**Crystals that contain aluminium: volume per atom, minimum optical phonon frequency, Young's modulus and bulk modulus**

The table lists volume per atom, minimum optical phonon frequency, Young's modulus and bulk modulus for 10 crystals that contain aluminium, all computed with MACE-MPA-0 in MACE.

```
crystal     structure  volume per atom (Å³)  min. optical phonon at Γ (cm⁻¹)  Young's modulus (GPa)  bulk modulus (GPa)
Sc2AlGaN4      P4/mmm                 10.55                            76.68                    307                 198
TiNbAl6          C2/m                 15.51                           166.41                    241                 142
Al2Os6C        P4/mmm                 13.64                           -62.75                    193                 284
TiTaAl3Co3       R-3m                 13.55                           -66.98                    164                 139
TiAlCuRh         P4mm                 14.04                           111.04                    123                 153
Al5InAs3P3         Cm                 22.81                            82.27                     94                  84
Al2B3P3N2          Cm                 12.34                           100.36                     91                  87
Al8Cu2AgPt       C222                 16.00                            56.82                     90                 114
BaCaAl8          Cmmm                 22.42                            78.07                     68                  54
Al4GaSb5          R3m                 29.89                            35.53                     65                  53
```

Crystals with a larger volume per atom mostly have a lower bulk modulus. TiNbAl6 and Al2B3P3N2 go against this: TiNbAl6 has the larger volume per atom (15.51 Å³ vs 12.34 Å³), yet its bulk modulus is higher (142 GPa vs 87 GPa). TiAlCuRh and TiTaAl3Co3 also break the trend: TiAlCuRh has the larger volume per atom (14.04 Å³ against 13.55 Å³), yet its bulk modulus is higher (153 GPa against 139 GPa).

The table reports imaginary frequencies as negative numbers. Seeing one means the structure is not stable in this form.